# Computed band gap, density and effective electron mass of selected crystals of space group Cc

The band gap, density and effective electron mass shown for the following 10 crystals of space group Cc were obtained by calculation, with PBE as the method and Quantum ESPRESSO 7.5 as the code.

```
crystal   band gap (eV)  density (g/cm³)  electron mass (mₑ)
AlGaInN3            1.6             5.56                 0.2
Ge2SiN4             2.4             4.95                 0.3
Si3Ge3N8            3.2             4.21                 0.4
SiGeN2O             3.7             3.65                 0.4
YAlO3               3.8             3.61                 0.5
NaHgAsS3            1.7             4.39                 0.6
InP3O9              4.4             3.24                 0.6
HfGeN2O             3.3             5.57                 0.6
NbAsO5              2.0             4.66                 0.8
TiRuO3              0.8             6.29                 1.5
```

- The density ranges from 3.24 g/cm³ for InP3O9 to 6.29 g/cm³ for TiRuO3.
- On the whole, the density and the band gap move in opposite directions: a higher density mostly goes with a smaller band gap.
- The trend does not hold for HfGeN2O and NaHgAsS3. Although HfGeN2O has a higher density (5.57 g/cm³ versus 4.39 g/cm³), its band gap is larger, at 3.3 eV compared with 1.7 eV.
- A similar density does not mean a similar band gap. For AlGaInN3 and HfGeN2O, the density is 5.56 g/cm³ and 5.57 g/cm³, while the band gap is 1.6 eV and 3.3 eV.